### Results for crystals of three elements: elastic constant C13 and volume per atom

The following table gives 7 crystals of three elements together with their elastic constant C13 and volume per atom, as obtained from SevenNet-0 calculations run in SevenNet 0.13.0.

| crystal | C13 (GPa) | volume per atom (Å³) |
|---|---|---|
| Mn2FeCo (P4/mmm) | 94.10 | 11.2 |
| In6AsP5 (R3) | 34.75 | 26.7 |
| TaAlRu2 (P4/mmm) | 216.25 | 14.7 |
| ZnGaAu (P-62m) | 65.04 | 17.6 |
| Hf6C5N (P-3m1) | 174.26 | 12.4 |
| CaPbS2 (R-3m) | 40.39 | 25.4 |
| Li6AlIn5 (P3m1) | 25.66 | 19.8 |

- Of all the crystals in the table, In6AsP5 has the largest volume per atom, at 26.7 Å³, and Mn2FeCo the smallest volume per atom, at 11.2 Å³.
- The volume per atom runs against the elastic constant C13 here. In most pairs of crystals, the one with the higher elastic constant C13 has the smaller volume per atom.
- One exception is worth pointing out: TaAlRu2 has a higher elastic constant C13 than Mn2FeCo (216.25 GPa against 94.10 GPa), but its volume per atom is larger, 14.7 Å³ compared with 11.2 Å³.